**Results for crystals of two elements: elastic constant C44, shear modulus and elastic constant C11**

The table below gives the elastic constant C44, shear modulus and elastic constant C11 of 13 crystals of two elements, as calculated with PBEsol in the unnamed plane-wave code.

| crystal | structure | C44 (GPa) | shear modulus (GPa) | C11 (GPa) |
|---|---|---|---|---|
| CaLa | CsCl type | 27.1 | 15.33 | 33.7 |
| Sn3N4 | P6_3/m | 33.9 | 31.37 | 142.8 |
| NiO | P4_2/mmc | 43.1 | 57.16 | 301.6 |
| Pt7Sb | Fm-3m | 51.6 | 42.62 | 295.3 |
| ScCo | CsCl type | 60.3 | 59.01 | 210.5 |
| Mn3As | Pm-3n | 65.9 | 51.02 | 255.1 |
| Nb3Si | Pm-3n | 77.6 | 91.15 | 350.1 |
| Ta2Al3 | P4/m | 113.8 | 83.16 | 260.0 |
| AlW3 | Pm-3n | 125.7 | 152.05 | 537.6 |
| Ni2Rh7 | P-31m | 130.4 | 144.40 | 498.1 |
| RuSi | P2_13 | 144.1 | 110.59 | 329.2 |
| MoB | I4_1/amd | 228.8 | 218.87 | 584.8 |
| VB2 | P6_3/mmc | 254.1 | 243.16 | 578.0 |

A tendency can be seen for the shear modulus to be higher where the elastic constant C44 is higher. An exception is seen with RuSi and AlW3: RuSi has the higher elastic constant C44 (144.1 GPa against 125.7 GPa), yet its shear modulus (110.59 GPa) is lower than that of AlW3 (152.05 GPa). The elastic constant C44 ranges from 27.1 GPa for CaLa to 254.1 GPa for VB2.